### How crystals of space group C2/m compare in Young's modulus and mean nearest-neighbour distance

For 19 crystals of space group C2/m, we calculated the Young's modulus and mean nearest-neighbour distance. The calculations used PET-OMAD-S and were carried out in UPET. The mean atomic mass needs no simulation. Each formula determines it.

```
crystal        Young's modulus (GPa)  mean atomic mass (u)  mean nearest-neighbour distance (Å)
Sr                             15.85                  87.6                               4.1886
Ca6MgAu                        30.14                  57.7                               3.1226
Na4AlAgSn2                     34.36                  58.0                               2.9571
Mg3Sb2                         50.92                  63.3                               2.8714
Al5Ga2                         60.09                  39.2                               2.8282
AgAuPt2                       137.85                 173.8                               2.7721
Na3Lu2YS6                      62.32                  58.3                               2.7315
Li2Au5                         78.76                 142.7                               2.7201
TaAl6W                        187.60                  65.8                               2.6839
NbWSi4                        330.27                  64.8                               2.6292
TiSn3Te2Se2S4                  45.26                  78.8                               2.5770
ZrBe                          123.54                  50.1                               2.4844
ZrHf2CN2                      389.22                  81.4                               2.2539
Ta3Nb2C5                      377.78                  78.9                               2.2094
Hf3TiNb2N6                    370.75                  71.1                               2.1711
NbMo3N4                       509.28                  54.6                               2.1473
TiMo3N4                       497.54                  49.0                               2.1333
Ta3WO8                        291.09                  71.2                               1.9962
Co2PtSnO4                     240.04                  62.0                               1.9449
```

- NbMo3N4 has the highest Young's modulus in the table. The lowest belongs to Sr.
- The mean nearest-neighbour distance and the Young's modulus mostly pull in opposite directions. A larger mean nearest-neighbour distance usually comes with a lower Young's modulus.
- AgAuPt2 and TiSn3Te2Se2S4 break the pattern. The mean nearest-neighbour distance of AgAuPt2, 2.7721 Å, is larger than the 2.5770 Å of TiSn3Te2Se2S4. Even so, its Young's modulus is higher: 137.85 GPa against 45.26 GPa.
- Split the table in two. The 4 crystals that contain nitrogen average 441.70 GPa in Young's modulus, and the remaining ones average 137.72 GPa.